### Calculated values for crystals of space group P4/mmm, densities of states near the Fermi level

The following table gives calculated densities of states near the Fermi level for 7 crystals of space group P4/mmm. The calculations used LDA and were carried out in GPAW 26.7.0. The structures used here were first relaxed with r2SCAN. The tabulated values were then calculated on those fixed structures. The mean atomic mass follows from the formula, so it does not depend on the method used.

```
crystal,DOS within 0.2 eV of the Fermi level (states/eV per atom),mean atomic mass (u)
Ta2NbRu3,0.72,126.34
LaTiSeO2,0.40,59.55
Ti3Ru2Mo,0.70,73.62
LaTiTeO2,0.44,69.28
LaTiSO2,0.40,50.17
TiAlPt2,0.73,116.25
ScP2S4I,0.29,45.26
```

The density of states near the Fermi level spans a range from 0.29 states/eV per atom for ScP2S4I up to 0.73 states/eV per atom for TiAlPt2. In most rows, a higher density of states near the Fermi level is paired with a higher mean atomic mass. Treat this as a tendency, not a rule. A counterexample: TiAlPt2 (density of states near the Fermi level 0.73 states/eV per atom, mean atomic mass 116.25 u) and Ta2NbRu3 (density of states near the Fermi level 0.72 states/eV per atom, mean atomic mass 126.34 u). The density of states near the Fermi level of TiAlPt2 is higher, yet its mean atomic mass is lower. The 3 crystals that contain lanthanum have a mean density of states near the Fermi level of 0.41 states/eV per atom. The others average 0.61 states/eV per atom.